In UPET 0.3.1, we ran PET-OMat-S calculations on 11 crystals that contain rubidium. The table holds the resulting shear modulus and elastic constant C12.

| crystal | shear modulus (GPa) | C12 (GPa) |
|---|---|---|
| RbYMo2O6 (P4/mmm) | 54 | 158.02 |
| Rb2KAlF6 (Fm-3m) | 19 | 18.67 |
| Cs2RbGa9 (I-4m2) | 21 | 9.82 |
| Rb3Ag3As2 (R-3m) | 6 | 8.74 |
| Rb2InAuI6 (P4/mmm) | 8 | 11.77 |
| Rb4PdPtC4 (P-3m1) | 15 | 17.40 |
| RbGeBr3 (cubic perovskite) | 11 | 10.42 |
| CsRbSnCl6 (F-43m) | 5 | 6.32 |
| RbCuF3 (cubic perovskite) | 32 | 51.59 |
| RbScCuN2 (P-4m2) | 13 | 72.60 |
| RbRe2O6 (Fd-3m) | 76 | 82.31 |

As a tendency, a crystal with a higher shear modulus also has a higher elastic constant C12. Cs2RbGa9 and RbScCuN2 go against this tendency. The shear modulus is 21 GPa for Cs2RbGa9 and 13 GPa for RbScCuN2, so it is higher for Cs2RbGa9, but the elastic constant C12 of Cs2RbGa9 is lower: 9.82 GPa compared with 72.60 GPa.

The calculations say nothing about whether each of these crystals can be made. Some of them have so far existed only on paper.